## Computed electron affinity and ionisation energy of films that contain titanium

The table below lists the electron affinity and ionisation energy of 15 films that contain titanium, calculated with HSE06 in VASP. Structural relaxation was done separately, with PBEsol, prior to the calculations reported here.

```
crystal            crystal structure                    film  electron affinity (eV)  ionisation energy (eV)
Sc2TiSiO7(010)                    Cm                  13.0 Å                   1.778                     7.4
KTi2AlO6(110)                   Amm2                   4.3 Å                   2.528                     7.4
TiC(110)                 zinc blende                  14.9 Å                   3.100                     3.9
TiSiC2(11-20)                    R3m                   9.5 Å                   3.128                     4.7
ZrTiO4(001)                     P2/c                  12.7 Å                   3.265                     7.1
TiZnO3(10-11)                    R-3                   8.4 Å                   3.350                     7.8
MgTiIn2N4(11-20)               P-6m2                   8.8 Å                   3.634                     4.9
Hf2Ti2SeO7(100)                    –  8 Å, Se at the surface                   3.870                     7.8
TiO2(001)                       Pbcn                   7.3 Å                   4.016                     7.6
HfTiO4(010)                       Pc                  15.8 Å                   4.119                     9.0
Ti2SeO3(001)                       –  9 Å, Se at the surface                   4.540                     7.3
ZrTiS4(010)                   P2_1/m                   3.7 Å                   4.600                     6.9
Ti3Se2O4(001)                      –  7 Å, Se at the surface                   5.189                     6.7
Ti3Sn3Te2S10(110)                  –  8 Å, Te at the surface                   5.251                     6.0
Ti3S2O4(001)                       –   7 Å, S at the surface                   5.414                     7.5
```

No consistent pattern links the electron affinity to the ionisation energy among these crystals. The crystals Sc2TiSiO7(010) and Ti2SeO3(001) have nearly the same ionisation energy, 7.4 eV and 7.3 eV, but their electron affinity differs clearly, at 1.778 eV and 4.540 eV. Of the crystals in the table, Ti3S2O4(001) has the largest electron affinity, at 5.414 eV, and Sc2TiSiO7(010) has the smallest, at 1.778 eV.